The entries of the following table give the density of states near the Fermi level and work function of 14 films that contain iridium, as computed with PBE in SIESTA. Structural relaxation had been carried out with PBEsol before the properties were calculated.

<table>
<tr><th>crystal</th><th>crystal structure</th><th>film</th><th>DOS within 0.2 eV of the Fermi level (states/eV per atom)</th><th>work function (eV)</th></tr>
<tr><td>Rh2IrSn(100)</td><td>I4/mmm</td><td>7.9 Å</td><td>0.9</td><td>4.67</td></tr>
<tr><td>VIr3(111)</td><td>Cu3Au type</td><td>8.8 Å</td><td>1.0</td><td>5.15</td></tr>
<tr><td>Co6Ir(100)</td><td>C2/m</td><td>12.4 Å</td><td>1.1</td><td>4.32</td></tr>
<tr><td>Co2PtIr(100)</td><td>I-4m2</td><td>5.5 Å</td><td>1.7</td><td>4.73</td></tr>
<tr><td>Cs2IrCl6(111)</td><td>Fm-3m</td><td>5.8 Å</td><td>0.8</td><td>5.50</td></tr>
<tr><td>Al3Rh2Ir(001)</td><td>C2/m</td><td>6.3 Å</td><td>0.5</td><td>4.71</td></tr>
<tr><td>Co3Ni5Ir2Si20(11-20)</td><td>–</td><td>9 Å, Ir at the surface</td><td>0.3</td><td>4.82</td></tr>
<tr><td>Ti2PtIrSi4(100)</td><td>–</td><td>8 Å, Pt at the surface</td><td>0.6</td><td>4.30</td></tr>
<tr><td>IrWO5(010)</td><td>Amm2</td><td>5.9 Å</td><td>0.4</td><td>5.17</td></tr>
<tr><td>TiIrSi2(010)</td><td>P2_1/m</td><td>8.0 Å</td><td>0.6</td><td>4.60</td></tr>
<tr><td>IrTe2(010)</td><td>C2/m</td><td>6.0 Å</td><td>0.6</td><td>4.87</td></tr>
<tr><td>AlIr(110)</td><td>CsCl type</td><td>8.5 Å</td><td>0.4</td><td>4.92</td></tr>
<tr><td>ZnIrRuSn(110)</td><td>P4mm</td><td>8.8 Å</td><td>0.8</td><td>4.52</td></tr>
<tr><td>TiIrO4(010)</td><td>Cmmm</td><td>6.4 Å</td><td>0.6</td><td>5.91</td></tr>
</table>

Of the crystals listed, Co2PtIr(100) has the highest density of states near the Fermi level (1.7 states/eV per atom), while the lowest density of states near the Fermi level belongs to Co3Ni5Ir2Si20(11-20) (0.3 states/eV per atom). The work function and the density of states near the Fermi level do not appear to be related in any consistent way for these crystals. Separating the table into the 3 crystals that contain cobalt and the rest gives mean values of the density of states near the Fermi level of 1.0 states/eV per atom and 0.7 states/eV per atom respectively.